# Electron affinity, band gap and ionisation energy of films with (010) faces

Listed here are 7 films with (010) faces with their electron affinity, band gap and ionisation energy, calculated at the PBE+D4 level using VASP. All structures had first been relaxed using PBE.

| crystal | crystal structure | film | electron affinity (eV) | band gap (eV) | ionisation energy (eV) |
|---|---|---|---|---|---|
| AlGaIn2N4(010) | Cm | 8.4 Å | 4.5 | 0.79 | 5.3 |
| Au2S3(010) | Fdd2 | 10.8 Å | 4.9 | 0.30 | 5.2 |
| Ga3As2P(010) | Imm2 | 18.0 Å | 4.0 | 0.96 | 5.0 |
| AlBN2(010) | – | 10 Å, Al at the surface | 3.1 | 2.12 | 5.2 |
| LaBO3(010) | P2_1/m | 10.3 Å | 2.6 | 3.80 | 6.4 |
| Mg2ZnO3(010) | Immm | 4.3 Å | 2.8 | 2.24 | 5.1 |
| Ag2O3(010) | Fdd2 | 12.9 Å | 6.4 | 0.21 | 6.6 |

At 6.4 eV, the electron affinity of Ag2O3(010) is the largest in the set. The smallest electron affinity belongs to LaBO3(010), with 2.6 eV. The order of the crystals by electron affinity is the exact reverse of their order by band gap.